This table gives calculated values of the mean nearest-neighbour distance, elastic constant C33, shear modulus and minimum direct gap for 10 crystals that contain gallium, obtained with r2SCAN in VASP. These calculations say nothing about whether each crystal can be made. Some of the crystals exist only on paper.

| crystal | structure | mean nearest-neighbour distance (Å) | C33 (GPa) | shear modulus (GPa) | minimum direct gap (eV) |
|---|---|---|---|---|---|
| Ga3SbAs2 | I-4m2 | 2.5032 | 104.28 | 41 | 0.424 |
| Al3GaSbAs3 | R3m | 2.4945 | 142.86 | 42 | 0.561 |
| GaIn2AsP2 | I-4m2 | 2.4923 | 106.71 | 37 | 0.841 |
| Sc2GaN3 | I4/mmm | 2.1495 | 369.74 | 146 | 0.906 |
| GaInP2 | R3m | 2.4094 | 157.74 | 43 | 1.078 |
| Y2GaN3 | I4/mmm | 2.1753 | 301.40 | 110 | 1.252 |
| Y3GaN4 | R-3m | 2.3527 | 343.02 | 69 | 1.783 |
| YSc2GaN4 | R-3m | 2.2528 | 413.51 | 104 | 1.841 |
| Al2GaInN4 | P-4m2 | 1.9402 | 259.06 | 99 | 2.200 |
| GaPO4 | I-4 | 1.5804 | 62.25 | 20 | 5.780 |

In most of the table, where the shear modulus is higher, the elastic constant C33 is higher as well. Ga3SbAs2 and GaIn2AsP2 run against this tendency. Although the shear modulus of Ga3SbAs2 is higher, 41 GPa as against 37 GPa, its elastic constant C33 (104.28 GPa) is lower than that of GaIn2AsP2 (106.71 GPa).